Each row is one of 10 single layers, and the columns give the minimum direct gap and electron affinity. The numbers are calculated, using r2SCAN as implemented in the unnamed code.

```
crystal   minimum direct gap (eV)  electron affinity (eV)
HfSnS4                      1.377                   6.225
SnTeSe                      0.595                   5.238
NbReS4                      1.645                   4.633
SnBi2Te4                    1.166                   4.285
AsTeCl                      2.190                   3.890
Y2MgH8                      3.197                   3.880
ZnGa2S4                     1.811                   3.810
MgAl2H8                     5.498                   2.798
GaN                         2.925                   2.775
AlN                         4.158                   2.088
```

If you sort by electron affinity, the minimum direct gap tends to drop as you go along. It is a tendency, not a strict rule. One pair that breaks the pattern is HfSnS4 and SnTeSe. The electron affinity of HfSnS4 is 6.225 eV and that of SnTeSe is 5.238 eV, yet the minimum direct gap of HfSnS4, 1.377 eV, is larger than the 0.595 eV of SnTeSe.